Table of lattice parameters a for crystals of space group P3m1

For 9 crystals of space group P3m1, the table gives the lattice parameters a. The values come from calculations with PBE+D3(BJ), carried out in CP2K 2026.2. The mean atomic mass is not a result of the calculations. It follows directly from the formula.

| crystal | mean atomic mass (u) | a (Å) |
|---|---|---|
| InAlSb2 | 96.3 | 4.4793 |
| LaAlTe3 | 109.7 | 4.3852 |
| InAuSb2 | 138.8 | 4.3084 |
| InBSb2 | 92.3 | 4.0610 |
| LiBTe2 | 68.2 | 3.8386 |
| GaAgSeS | 72.2 | 3.8272 |
| LaLuO3 | 72.4 | 3.7718 |
| Sn4Se3S5 | 72.7 | 3.7623 |
| GaInN2 | 53.1 | 3.3840 |

Among these crystals, InAlSb2 reaches the largest lattice parameter a. The crystal with the smallest lattice parameter a is GaInN2. Crystals with a larger lattice parameter a tend to have a higher mean atomic mass as well. Compare LiBTe2 with Sn4Se3S5. The lattice parameter a is 3.8386 Å for LiBTe2 and 3.7623 Å for Sn4Se3S5. The mean atomic mass, however, is 68.2 u for LiBTe2 and 72.7 u for Sn4Se3S5, so it is lower for LiBTe2. A mean lattice parameter a of 4.2829 Å holds for the 3 crystals that contain antimony. The rest have a mean of 3.8282 Å.